# Table of density and density of states near the Fermi level for crystals that contain cadmium

Using VASP with r2SCAN, I obtained density and density of states near the Fermi level for 10 crystals that contain cadmium. These are listed in the table.

```
crystal            density (g/cm³)  DOS within 0.2 eV of the Fermi level (states/eV per atom)
ThCdIr (P-62m)               13.24                                                       0.72
Cd2AgSn (F-43m)               8.41                                                       0.48
CdAu2GeSe4 (Amm2)             7.04                                                       0.39
Zn2CdSb2 (P-3m1)              6.70                                                       0.23
CdSnB4 (Pmmm)                 6.48                                                       0.26
MgCd (CsCl type)              5.45                                                       0.31
Li3MgCd4 (P-4m2)              5.44                                                       0.26
Al5Cd3 (P2/m)                 5.20                                                       0.34
MgCdCo2O4 (Pm)                5.15                                                       0.11
LiCdH2 (P4/mmm)               4.25                                                       0.16
```

I find the highest density of states near the Fermi level for ThCdIr (0.72 states/eV per atom) and the lowest for MgCdCo2O4 (0.11 states/eV per atom). On the whole, a higher density of states near the Fermi level goes with a higher density in this table. This does not hold for Al5Cd3 and Zn2CdSb2. Although Al5Cd3 has the higher density of states near the Fermi level (0.34 states/eV per atom against 0.23 states/eV per atom), its density of 5.20 g/cm³ is lower than that of Zn2CdSb2, 6.70 g/cm³.